Calculations with PBE, performed in GPAW, provide the defect formation energy, gap between filled and empty levels, maximum atomic spin moment and maximum shift of a host atom of the 15 hydrogen interstitials gathered in the following table.

\begin{tabular}{lrrrrrr}
\hline
crystal & crystal structure & defect & defect formation energy (eV) & gap between filled and empty levels (eV) & max. spin moment of an atom (μB) & max. shift of a host atom (Å) \\
\hline
ZnS & zinc blende & H interstitial, cell of 33 atoms & 2.40 & 0.000 & 0.19 & 0.6 \\
MnGa2Se4 & I-42m & H interstitial, cell of 29 atoms & 0.68 & 0.594 & 4.08 & 0.2 \\
SiC7 & P-42m & H interstitial, +0.8\% biaxial strain in the (001) plane, cell of 33 atoms & 2.56 & 0.234 & 0.21 & 0.4 \\
Si6GeC5 & P31m & H interstitial, cell of 37 atoms & 2.12 & 0.000 & 0.08 & 0.1 \\
LiBr & I4/mmm & H interstitial, +2\% biaxial strain in the (001) plane, cell of 33 atoms & 2.54 & 1.569 & 0.21 & 0.1 \\
NaLiC2 & C2 & H interstitial, cell of 25 atoms & 2.13 & 1.371 & 0.22 & 0.4 \\
SrS & rock salt & H interstitial, cell of 33 atoms & 1.94 & 0.670 & 0.15 & 0.1 \\
RbKH2 & R-3m & H interstitial, cell of 29 atoms & 1.23 & 0.548 & 0.03 & 1.1 \\
BaSr3F8 & Pm-3m & H interstitial, cell of 25 atoms & 2.42 & 3.518 & 0.26 & 0.0 \\
Ga3BAs4 & P-43m & H interstitial, cell of 33 atoms & 0.81 & 0.000 & 0.22 & 0.8 \\
Zn2SeS & R3m & H interstitial, cell of 29 atoms & 2.07 & 0.000 & 0.18 & 0.6 \\
HfTiO4 & P2\_1/m & H interstitial, cell of 25 atoms & 1.47 & 0.000 & 0.31 & 0.2 \\
CaWO4 & I4\_1/a & H interstitial, cell of 25 atoms & 1.97 & 0.460 & 0.67 & 0.5 \\
YTaSi2O8 & I-4m2 & H interstitial, cell of 37 atoms & 1.66 & 0.000 & 0.33 & 0.5 \\
Li2BrCl & P4/mmm & H interstitial, cell of 33 atoms & 2.58 & 2.012 & 0.22 & 0.4 \\
\hline
\end{tabular}

For these crystals, the defect formation energy and the maximum atomic spin moment appear to vary independently of one another. Of all entries, the H interstitial in MnGa2Se4 shows the largest maximum atomic spin moment and the H interstitial in RbKH2 the smallest.

The defects considered here are neutral, and their energies refer to atoms exchanged with the pure elements.